The band gaps given below for 9 crystals of space group Cmmm that contain oxygen come from calculations with HSE06 in VASP. Each structure was first relaxed with r2SCAN, and these calculations started from the result. Unlike the other columns, the mean atomic mass comes straight from the chemical formula and was not calculated.

| crystal | mean atomic mass (u) | band gap (eV) |
|---|---|---|
| HfSnO4 | 60.20 | 4.12 |
| In4TeSeO4 | 72.98 | 0.00 |
| Ca3ZnO4 | 31.20 | 4.60 |
| Mg2ZnSnO4 | 37.09 | 0.67 |
| Ba2SrHf3O9 | 69.45 | 5.17 |
| HfSn3O8 | 55.22 | 3.73 |
| HfTi3O8 | 37.51 | 3.45 |
| AlWO4 | 45.80 | 0.00 |
| BaZn3O4 | 49.68 | 1.69 |

Averaged over the 4 crystals that contain hafnium, the band gap is 4.12 eV, whereas the remaining crystals average 1.39 eV. No consistent trend links the band gap to the mean atomic mass in these data. Whether every one of these crystals can actually be made is not something these calculations show, and some are known only on paper.